Below: volume per atom, elastic constant C44 and elastic constant C11 for 9 crystals that contain chromium, as calculated with SevenNet-l3i5 in SevenNet.

```
crystal              volume per atom (Å³)  C44 (GPa)  C11 (GPa)
VCr2N3 (R32)                          8.3     175.18      567.7
Cr4FeCoB4 (P4/m)                      8.9     200.34      429.2
TaCrN2 (P-3m1)                        9.7     127.66      427.9
ZrTi2Cr2N5 (R3m)                      9.8     104.05      394.7
CrMo3C2N2 (P-6m2)                     9.9      55.08      505.4
TiTa2Cr2C5 (I4/mmm)                  10.1      99.39      470.2
Cr3InN4 (Pm-3m)                      10.2      77.16      351.1
Ba2TiCrO6 (P4/mmm)                   13.1      97.10      241.2
MnCrAs2 (P-3m1)                      16.3      69.51      167.4
```

The elastic constant C11 was highest for VCr2N3 (567.7 GPa) and lowest for MnCrAs2 (167.4 GPa). In most cases, a crystal with a larger volume per atom showed a lower elastic constant C11. CrMo3C2N2 and Cr4FeCoB4 were one exception. Although CrMo3C2N2 had the larger volume per atom (9.9 Å³, against 8.9 Å³ for Cr4FeCoB4), its elastic constant C11 of 505.4 GPa was higher than the 429.2 GPa of Cr4FeCoB4. For the 5 crystals that contain nitrogen, the mean elastic constant C11 came to 449.4 GPa. For the remaining crystals it came to 327.0 GPa.